### Table of surface energy, band gap and electron affinity: films with (0001) faces that contain antimony

The surface energy, band gap and electron affinity below were calculated for 7 films with (0001) faces that contain antimony with PBEsol, using VASP.

| crystal | crystal structure | film | surface energy (J/m²) | band gap (eV) | electron affinity (eV) |
|---|---|---|---|---|---|
| Rb3Sb(0001) | P6_3/mmc | 11.1 Å | 0.174 | 0.29 | 1.8 |
| GeSb2Te2Se2(0001) | R-3m | 13.0 Å | 0.278 | 0.39 | 3.9 |
| K3Sb(0001) | P6_3/mmc | 16.0 Å | 0.201 | 0.50 | 1.9 |
| Na3Sb(0001) | P6_3/mmc | 18.9 Å | 0.283 | 0.52 | 2.3 |
| Sb(0001) | R-3m | 3.7 Å | 0.269 | 0.88 | 4.2 |
| YbMg2Sb2(0001) | P-3m1 | 7.4 Å | 0.597 | 1.33 | 2.6 |
| CaMg2Sb2(0001) | P-3m1 | 7.5 Å | 0.590 | 1.43 | 2.6 |

Of all entries, YbMg2Sb2(0001) has the highest surface energy (0.597 J/m²) and Rb3Sb(0001) the lowest (0.174 J/m²). As band gap rises, surface energy mostly rises too. Against this tendency, the band gap of K3Sb(0001) exceeds that of GeSb2Te2Se2(0001) (0.50 eV against 0.39 eV), while its surface energy is lower: 0.201 J/m² against 0.278 J/m².